Listed: formation energy, density, effective electron mass and band gap of 12 crystals that contain mercury. All values were calculated with HSE06 in VASP.

```
crystal	formation energy (eV/atom)	density (g/cm³)	electron mass (mₑ)	band gap (eV)
KLiHgTe2 (I-4m2)	-0.8576	5.30	0.14	1.34
Li2HgSiSe4 (I-42m)	-0.8397	4.84	0.19	2.22
Zn3HgSe4 (P-4m2)	-0.7182	6.01	0.10	1.47
MgHgTe2 (I-42d)	-0.6457	5.78	0.12	1.57
AlCuHg2Se4 (I-4)	-0.5602	6.60	0.08	0.87
MgHg2Te3 (P3m1)	-0.5243	6.43	0.05	0.59
Cu2HgSiS4 (I-42m)	-0.5113	5.15	0.21	1.67
GaAgHg2Se4 (I-42m)	-0.4446	6.81	0.05	0.58
GaAgHg2Se3S (Cm)	-0.4352	6.67	0.07	0.73
GaAgHg2Se2S2 (Fmm2)	-0.4254	6.51	0.09	0.91
Hg3PbSe4 (P-43m)	-0.3009	7.28	0.34	0.79
Ag2HgSiTe3Se (Cm)	-0.2401	6.21	0.11	0.87
```

A tendency is seen for the effective electron mass to be larger in crystals whose band gap is larger. Zn3HgSe4 and Hg3PbSe4 run against this. Zn3HgSe4 has the larger band gap (1.47 eV against 0.79 eV), but its effective electron mass, 0.10 mₑ, is smaller than the 0.34 mₑ of Hg3PbSe4. Averaged over the 3 crystals that contain gallium, the effective electron mass is 0.07 mₑ. Over the remaining crystals it is 0.15 mₑ.